Consider the following 16 crystals of space group Pmmm that contain oxygen. Their densities were calculated using VASP at the PBEsol level, and the results are given in the table. The mean atomic mass is simply worked out from the formula, and so stands apart from the calculated values.

<table>
<tr><th>crystal</th><th>mean atomic mass (u)</th><th>density (g/cm³)</th></tr>
<tr><td>HfTaNb2O8</td><td>56.1</td><td>7.84</td></tr>
<tr><td>TaVO4</td><td>49.3</td><td>7.51</td></tr>
<tr><td>TaSbO5</td><td>54.7</td><td>6.58</td></tr>
<tr><td>TaNbTl2S5O</td><td>85.9</td><td>6.86</td></tr>
<tr><td>Ba2YCu3O7</td><td>51.2</td><td>6.51</td></tr>
<tr><td>Ba2CeCu3O7</td><td>55.2</td><td>6.89</td></tr>
<tr><td>Ba2LaCu3O7</td><td>55.1</td><td>6.73</td></tr>
<tr><td>MgZnO2</td><td>30.4</td><td>5.29</td></tr>
<tr><td>V3RuO8</td><td>31.8</td><td>5.43</td></tr>
<tr><td>ZrHfSiSnO8</td><td>45.4</td><td>6.61</td></tr>
<tr><td>Ba2ScCu3O7</td><td>47.9</td><td>6.29</td></tr>
<tr><td>HfIr2WO8</td><td>72.9</td><td>10.74</td></tr>
<tr><td>TaNbO5</td><td>50.6</td><td>6.10</td></tr>
<tr><td>ZrHfO4</td><td>55.6</td><td>7.37</td></tr>
<tr><td>Sr5CdO6</td><td>53.9</td><td>5.52</td></tr>
<tr><td>TiNb2VO8</td><td>34.4</td><td>5.22</td></tr>
</table>

Of all the crystals listed, HfIr2WO8 has the highest density (10.74 g/cm³) and TiNb2VO8 the lowest (5.22 g/cm³). Crystals with a higher density tend, on the whole, to have a higher mean atomic mass as well. Compare ZrHfSiSnO8 with Sr5CdO6: ZrHfSiSnO8 has the higher density, 6.61 g/cm³ as against 5.52 g/cm³, and yet its mean atomic mass (45.4 u) is lower than that of Sr5CdO6 (53.9 u). Density is the mean atomic mass divided by the volume per atom. The volume per atom is 16.21 Å³ for Sr5CdO6 and 11.40 Å³ for ZrHfSiSnO8, and this more than offsets the heavier atoms of Sr5CdO6, which is why it is the less dense. With densities of 6.86 g/cm³ and 6.73 g/cm³, TaNbTl2S5O and Ba2LaCu3O7 are close in density. Their mean atomic masses, however, are 85.9 u and 55.1 u respectively. A tidy trend appears in Ba2ScCu3O7 6.29 g/cm³, Ba2YCu3O7 6.51 g/cm³, Ba2LaCu3O7 6.73 g/cm³, where the density goes up with each step down the group. If we group together the 4 crystals that contain hafnium, their densities average 8.14 g/cm³. The other crystals average 6.24 g/cm³.